# Crystals of space group P-3m1 that contain ruthenium with their calculated basal-plane product of resistivity and mean free path, basal-plane Drude plasma energy, elastic constant C33 and formation energy

The table lists the basal-plane product of resistivity and mean free path, basal-plane Drude plasma energy, elastic constant C33 and formation energy of 7 crystals of space group P-3m1 that contain ruthenium. All values were calculated with PBEsol in VASP.

```
crystal,basal-plane product of resistivity and mean free path (×10⁻¹⁶ Ω m²),basal-plane Drude plasma energy (eV),C33 (GPa),formation energy (eV/atom)
Al3Ni2Ru,10.80,5.06,357.2,-0.663
NbAl2Ru3,14.78,3.84,385.5,-0.634
Ru3Si2,5.61,6.63,339.7,-0.346
Al2CuRu3,7.02,5.00,447.0,-0.255
IrRu,4.90,8.39,710.2,-0.023
RhRu,4.44,8.00,599.3,-0.012
NiRu2,3.86,8.05,552.1,0.151
```

There is a broad trend in the table. A larger basal-plane product of resistivity and mean free path tends to go with a lower formation energy, though not in every case. Compare NbAl2Ru3 with Al3Ni2Ru. With 14.78 ×10⁻¹⁶ Ω m² against 10.80 ×10⁻¹⁶ Ω m², NbAl2Ru3 has the larger basal-plane product of resistivity and mean free path. Its formation energy, however, is higher, at -0.634 eV/atom against -0.663 eV/atom.